Calculated formation energies of crystals that contain strontium

The table lists the formation energies of 8 crystals that contain strontium, as calculated with SevenNet-0+D3(BJ) in SevenNet 0.13.0. Unlike the other columns, the mean atomic mass follows directly from the formula.

| crystal | formation energy (eV/atom) | mean atomic mass (u) |
|---|---|---|
| SrCaZr2O6 (P4/mmm) | −3.23 | 40.6 |
| BaSrTi2O6 (P4mm) | −3.25 | 41.7 |
| BaSrTi2O6 (I4mm) | −3.24 | 41.7 |
| Sr2ZrSnO6 (Fm-3m) | −2.86 | 48.1 |
| SrTi2PbO6 (P4/mmm) | −2.84 | 48.7 |
| Sr2HfSnO6 (C2/m) | −2.97 | 56.8 |
| Sr2NbBiO6 (Amm2) | −2.39 | 57.3 |
| SrZnSbF (P4/nmm) | −1.80 | 73.4 |

Where the formation energy is higher, the mean atomic mass is mostly higher too. Against the trend, a higher formation energy is found for SrCaZr2O6 than for BaSrTi2O6 (P4mm) (−3.23 eV/atom and −3.25 eV/atom), whereas the mean atomic mass of SrCaZr2O6 is lower: 40.6 u, compared with 41.7 u.